Computed work function, density of states near the Fermi level and net spin moment per atom of films that contain nickel

For 11 films that contain nickel, the work function, density of states near the Fermi level and net spin moment per atom given here come from LDA calculations run in SIESTA 5.4.2. Before these calculations, all structures had been relaxed with PBEsol.

| crystal | crystal structure | film | work function (eV) | DOS within 0.2 eV of the Fermi level (states/eV per atom) | net moment per atom (μB) |
|---|---|---|---|---|---|
| Ni3Pd(100) | Pmmn | 8.3 Å | 5.354 | 2.0 | 0.6 |
| NiPd(001) | C2/m | 8.6 Å | 5.185 | 1.6 | 0.5 |
| FeNi3(111) | Cu3Au type | 8.1 Å | 5.100 | 0.9 | 1.2 |
| Fe2NiPt(110) | Pmmm | 4.2 Å | 5.029 | 1.2 | 1.8 |
| NiPt(11-20) | R-3m | 6.7 Å | 4.787 | 1.7 | 0.5 |
| Co2Ni2Cu(10-11) | R-3m | 8.5 Å | 4.756 | 1.2 | 0.9 |
| MnFeNi2(110) | Pmmm | 4.0 Å | 4.637 | 1.0 | 1.9 |
| Co2NiMo2(110) | I4/mmm | 3.7 Å | 4.442 | 1.4 | 0.7 |
| MnNiSb(110) | half-Heusler | 4.1 Å | 4.402 | 0.6 | 1.3 |
| FeCoNi(100) | I4mm | 4.9 Å | 4.324 | 1.3 | 1.7 |
| Co2Ni3(001) | Immm | 18.4 Å | 4.290 | 1.3 | 1.0 |

Ni3Pd(100) has the highest density of states near the Fermi level in the table (2.0 states/eV per atom), and MnNiSb(110) has the lowest density of states near the Fermi level (0.6 states/eV per atom). Where the density of states near the Fermi level is higher, the net spin moment per atom is mostly smaller. Fe2NiPt(110) and FeNi3(111) go against this tendency: Fe2NiPt(110) has the higher density of states near the Fermi level (1.2 states/eV per atom against 0.9 states/eV per atom), yet its net spin moment per atom is larger (1.8 μB against 1.2 μB). MnFeNi2(110) and MnNiSb(110) likewise break the trend. The density of states near the Fermi level of MnFeNi2(110) is higher, at 1.0 states/eV per atom compared with 0.6 states/eV per atom, whereas its net spin moment per atom is larger: 1.9 μB against 1.3 μB for MnNiSb(110).